I used CP2K 2026.2 with PBEsol to calculate the degree of spin polarisation near the Fermi level, net spin moment per atom and density of states near the Fermi level of the 10 crystals that contain titanium in this table. The structures were relaxed beforehand with PBE, not with the method used here.

| crystal | structure | degree of spin polarisation (%) | net moment per atom (μB) | DOS within 0.2 eV of the Fermi level (states/eV per atom) |
|---|---|---|---|---|
| TiMnN | I-4m2 | 6 | 0.9 | 0.54 |
| TiTa2CrN4 | P3m1 | 2 | 0.2 | 0.53 |
| La2TiMnO6 | P4/mmm | 22 | 0.3 | 0.30 |
| Hf2Ti2VSi3 | Pm | 3 | 0.1 | 0.67 |
| Y2TiNiO6 | P4/mmm | 5 | 0.1 | 0.19 |
| ZrTi2PbO6 | R32 | 61 | 0.2 | 0.46 |
| TiVO4 | Cmmm | 100 | 0.2 | 0.48 |
| TiTaO4 | Cmmm | 59 | 0.1 | 0.51 |
| HfTiCrN3 | P3m1 | 8 | 0.4 | 0.40 |
| TiNbO4 | I-4m2 | 71 | 0.1 | 0.59 |

In this set, knowing the net spin moment per atom of a crystal tells me little about its density of states near the Fermi level. Hf2Ti2VSi3 has the highest density of states near the Fermi level in the table, 0.67 states/eV per atom, and Y2TiNiO6 has the lowest density of states near the Fermi level, 0.19 states/eV per atom.